Calculated values of minimum optical phonon frequency, band gap, maximum zone-centre phonon frequency without LO shift and volume per atom for 6 crystals of space group C2/m follow. Method: PBEsol. Program: VASP 6.6.1.

```
crystal	min. optical phonon at Γ (cm⁻¹)	band gap (eV)	max. phonon at Γ, no LO shift (cm⁻¹)	volume per atom (Å³)
V2ZnO6	76	2.132	913	10.9
ZrTaN2	125	0.000	655	11.1
Al5CoNi2Rh2	129	0.000	381	12.3
NbP2	166	0.000	436	15.6
Mg2ZnCdS4	76	1.231	306	17.6
Rb2CuAuO2	36	1.159	607	25.1
```

Crystals with a larger band gap mostly have a lower minimum optical phonon frequency. V2ZnO6 is an exception: its band gap is larger than that of Rb2CuAuO2 (2.132 eV against 1.159 eV), yet its minimum optical phonon frequency is higher (76 cm⁻¹ against 36 cm⁻¹).